# Notes on crystals that contain oxygen: Poisson's ratio, Young's modulus, mean nearest-neighbour distance and band gap

The table lists 6 crystals that contain oxygen with their Poisson's ratio, Young's modulus, mean nearest-neighbour distance and band gap. All values were calculated with PBEsol in VASP 6.6.1.

```
crystal    structure  Poisson's ratio  Young's modulus (GPa)  mean nearest-neighbour distance (Å)  band gap (eV)
LaLuO3         P-6m2             0.34                  105.4                                2.289            1.8
CsLaTa2O6      Fm-3m             0.31                  235.5                                2.199            0.0
MgCdO2          Pmmn             0.29                  185.6                                2.146            1.0
HfO2        I4_1/amd             0.39                  136.4                                2.048            4.4
CaZnO2           R3m             0.42                   45.6                                2.028            1.5
HfGeSn2O8       Pmmm             0.30                  248.5                                2.004            1.2
```

Of all entries, HfO2 has the largest band gap (4.4 eV). At the other end stands CsLaTa2O6, with 0.0 eV. The Poisson's ratio and the band gap tend to rise together. Where the Poisson's ratio is higher, the band gap is mostly larger too. Compare CsLaTa2O6 and MgCdO2. The Poisson's ratio of CsLaTa2O6 is higher, at 0.31 against 0.29. Yet its band gap is smaller: 0.0 eV against 1.0 eV.